### Results for crystals that contain aluminium: birefringence, volume per atom and refractive index

Each row of the table is one of 8 crystals that contain aluminium. The columns give the birefringence, volume per atom and refractive index. All entries were obtained with r2SCAN+D3(BJ)-ATM in the unnamed plane-wave code.

| crystal | structure | birefringence, extraordinary less ordinary index | volume per atom (Å³) | long-wavelength refractive index |
|---|---|---|---|---|
| AlS | P6_3mc | -0.33 | 21.876 | 2.31 |
| Al3AsP2 | P3m1 | 0.00 | 21.085 | 2.75 |
| CaAlAsO | P6_3mc | -0.38 | 18.316 | 2.41 |
| Y3AlO6 | R3 | -0.05 | 12.525 | 1.97 |
| Sr2NbAlO6 | Fm-3m | 0.00 | 11.733 | 2.06 |
| Sr2TaAlO6 | Fm-3m | 0.00 | 11.732 | 2.00 |
| YAl3O6 | R3 | -0.04 | 9.537 | 1.87 |
| Al2O3 | R-3c | -0.01 | 8.446 | 1.75 |

In most pairs of crystals, the one with the higher refractive index also has the larger volume per atom. Compare Al3AsP2 with AlS. Al3AsP2 has the higher refractive index of the two, 2.75 against 2.31. Its volume per atom is still smaller, 21.085 Å³ against 21.876 Å³. This pair is an exception. Sorted by volume per atom, the table starts with Al2O3 at 8.446 Å³. It ends with AlS at 21.876 Å³.